Table of substitution energy and distance to the site's neighbours for point defects in crystals that contain oxygen

This table holds calculated substitution energy and distance to the site's neighbours for 8 point defects in crystals that contain oxygen. The method is PET-OMat-S, and the program is UPET.

| crystal | crystal structure | defect | substitution energy (eV) | mean distance to neighbours (Å) |
|---|---|---|---|---|
| CdSO4 | Pmn2_1 | In-doped, cell of 24 atoms | 0.74 | 2.434 |
| Be2Al3GaO8 | Pm | Ge-doped, cell of 42 atoms | 4.68 | 1.789 |
| CdO | zinc blende | Ag-doped, cell of 32 atoms | 2.84 | 2.275 |
| SiO2 | P4_32_12 | Sb-doped, cell of 24 atoms | 5.99 | 1.993 |
| Si3GeO8 | P2/m | Ga-doped, cell of 48 atoms | 3.85 | 1.948 |
| Mg2Zn5O7 | R3m | Ag-doped, cell of 42 atoms | 3.58 | 2.264 |
| AlPO4 | I-4 | Ga-doped, cell of 30 atoms | 3.28 | 1.837 |
| SrSnB2O6 | R-3 | In-doped, cell of 40 atoms | 1.49 | 2.177 |

Crystals with a larger distance to the site's neighbours mostly have a lower substitution energy. Sb-doped SiO2 and Ga-doped AlPO4 go against this. Sb-doped SiO2 has the larger distance to the site's neighbours, 1.993 Å to 1.837 Å, while its substitution energy of 5.99 eV is higher than the 3.28 eV of Ga-doped AlPO4. Defect energies refer to neutral defects, with atoms exchanged against the pure elements.